Listed here are 10 crystals of space group P2, each with its lattice parameter b, mean nearest-neighbour distance and minimum direct gap as calculated in SIESTA 5.4.2 at the PBEsol level.

| crystal | b (Å) | mean nearest-neighbour distance (Å) | minimum direct gap (eV) |
|---|---|---|---|
| ZrHf2TiO8 | 5.563 | 2.003 | 2.995 |
| ZrHfGe2O8 | 5.481 | 1.936 | 3.255 |
| Li6NbAsO8 | 5.942 | 1.943 | 3.091 |
| ZrSiGeO6 | 6.142 | 1.709 | 4.533 |
| LaYTaNbO8 | 5.549 | 1.990 | 3.631 |
| LaScTaNbO8 | 5.637 | 1.974 | 3.507 |
| ZrHfSiO6 | 6.382 | 1.771 | 4.960 |
| HfSiGeO6 | 6.109 | 1.706 | 4.429 |
| LaLuTaNbO8 | 5.527 | 1.986 | 3.595 |
| YTaNbAlO8 | 5.613 | 1.933 | 3.515 |

There is a general tendency for the lattice parameter b to be smaller in crystals whose mean nearest-neighbour distance is larger, with some exceptions. One exception to this is ZrHf2TiO8, which has a larger mean nearest-neighbour distance than ZrHfGe2O8 (2.003 Å against 1.936 Å), yet its lattice parameter b of 5.563 Å is larger than the 5.481 Å of ZrHfGe2O8.

Averaged over the 3 crystals that contain silicon, the lattice parameter b is 6.211 Å, compared with 5.616 Å for the rest. The lattice parameter b ranges from 5.481 Å for ZrHfGe2O8 up to 6.382 Å for ZrHfSiO6.